The following table collects the maximum shift of a host atom, outward shift of the neighbours and defect formation energy for 10 point defects in crystals that contain selenium. Every entry comes from a calculation with PBE in GPAW.

| crystal | crystal structure | defect | max. shift of a host atom (Å) | mean outward shift of neighbours (Å) | defect formation energy (eV) |
|---|---|---|---|---|---|
| Hf3Te3Se2S | – | Se-on-Te antisite (site 3 of 3), sheet, cell of 27 atoms | 0.0 | −0.03 | −0.75 |
| GeSb2Te3Se | – | Se-on-Sb antisite (site 1 of 2), sheet, cell of 28 atoms | 0.2 | 0.09 | 0.92 |
| NaCuSe | Cmme | Na vacancy, +0.8% biaxial strain in the (110) plane, cell of 23 atoms | 0.1 | −0.03 | 1.29 |
| FeTeSe | Pmn2_1 | Fe vacancy, cell of 23 atoms | 0.1 | 0.05 | 1.32 |
| PtTeSe | – | Te vacancy (site 1 of 3), sheet, cell of 35 atoms | 0.2 | 0.11 | 1.89 |
| Al2GaInSe4 | – | Al vacancy (next to 1 In and 3 Se), sheet, cell of 31 atoms | 1.2 | −0.55 | 2.41 |
| Ga2Cu2Se3S | C2 | Ga vacancy, cell of 31 atoms | 0.2 | −0.10 | 2.41 |
| ZnSe | wurtzite | Zn-on-Se antisite, cell of 36 atoms | 0.1 | 0.06 | 2.86 |
| BaPbSeS | R3m | Pb vacancy, cell of 27 atoms | 0.3 | 0.23 | 3.18 |
| Sc2MnSe4 | spinel | Se vacancy, cell of 27 atoms | 2.0 | 0.78 | 3.47 |

As a rule, defect formation energy and maximum shift of a host atom move together in this table. A higher defect formation energy tends to come with a larger maximum shift of a host atom, though not in every case. A departure from this is found for the Zn-on-Se antisite in ZnSe and the Se-on-Sb antisite in GeSb2Te3Se. Although the defect formation energy of the Zn-on-Se antisite in ZnSe is higher (2.86 eV versus 0.92 eV), its maximum shift of a host atom is smaller (0.1 Å versus 0.2 Å).

The 4 crystals that contain tellurium have a mean defect formation energy of 0.84 eV. For the others, the mean is 2.60 eV. Reading down the defect formation energy column, the Se vacancy in Sc2MnSe4 has the highest value at 3.47 eV, and the Se-on-Te antisite in Hf3Te3Se2S has the lowest at −0.75 eV.

We treat the defects as neutral and take the energies for atoms exchanged with the pure elements.